Formation energy and mean nearest-neighbour distance across crystals of space group I4/mcm

Here are 12 crystals of space group I4/mcm with their formation energy and mean nearest-neighbour distance. The values come from SevenNet-0 calculations run in SevenNet 0.13.0. Mean atomic mass comes from the formula alone, not from the calculations.

| crystal | mean atomic mass (u) | formation energy (eV/atom) | mean nearest-neighbour distance (Å) |
|---|---|---|---|
| PbB2C2 | 51 | 0.283 | 1.8193 |
| CoSn2 | 99 | -0.097 | 2.7411 |
| InTe | 121 | -0.319 | 3.0577 |
| SrPbO3 | 69 | -1.735 | 2.2787 |
| ZnCuF4 | 34 | -1.805 | 1.9775 |
| AlBiO3 | 57 | -2.091 | 2.0281 |
| AlInO3 | 38 | -2.122 | 1.9615 |
| SrSnO3 | 51 | -2.254 | 2.1887 |
| MgZrO3 | 33 | -2.711 | 2.1374 |
| MgTiO3 | 24 | -2.740 | 2.0024 |
| MgHfO3 | 50 | -2.891 | 2.1117 |
| LuScO3 | 54 | -2.975 | 2.1462 |

On the whole, mean nearest-neighbour distance goes up with mean atomic mass: where the mean atomic mass is higher, the mean nearest-neighbour distance tends to be larger too. This does not hold for PbB2C2 and MgZrO3, though: the mean atomic mass of PbB2C2 is higher (51 u compared with 33 u), yet its mean nearest-neighbour distance is smaller than that of MgZrO3 (1.8193 Å compared with 2.1374 Å). AlBiO3 and SrSnO3 are another exception: AlBiO3 has the higher mean atomic mass (57 u against 51 u), yet its mean nearest-neighbour distance is smaller (2.0281 Å against 2.1887 Å). Here one element moves down its group (MgTiO3 2.0024 Å, MgZrO3 2.1374 Å, MgHfO3 2.1117 Å), and the mean nearest-neighbour distance changes direction along the way. Of all the crystals here, PbB2C2 has the smallest mean nearest-neighbour distance, 1.8193 Å, and InTe the largest, 3.0577 Å.